The table below lists the shear modulus, transverse speed of sound, lattice parameter a and Poisson's ratio of 6 crystals of space group Pnma, all calculated with rigid-ion Morse in LAMMPS.

```
crystal  shear modulus (GPa)  transverse speed of sound (km/s)   a (Å)  Poisson's ratio
SrCaO2                    33                              2.80  6.1487           0.3228
Al2SnO5                   68                              3.84  7.6465           0.2951
SrZrO3                    89                              4.06  5.8492           0.2626
Al2GeO5                   78                              4.38  7.5515           0.2948
ZnSiO3                   117                              4.62  5.0020           0.2920
MgGeO3                   126                              4.96  5.1743           0.2590
```

The highest Poisson's ratio in the table belongs to SrCaO2 (0.3228), while MgGeO3 has the lowest (0.2590). A higher shear modulus usually goes together with a lower Poisson's ratio in this table. The comparison of ZnSiO3 with SrZrO3 runs against this pattern. Although ZnSiO3 has a higher shear modulus (117 GPa versus 89 GPa), its Poisson's ratio of 0.2920 is higher than that of SrZrO3 (0.2626).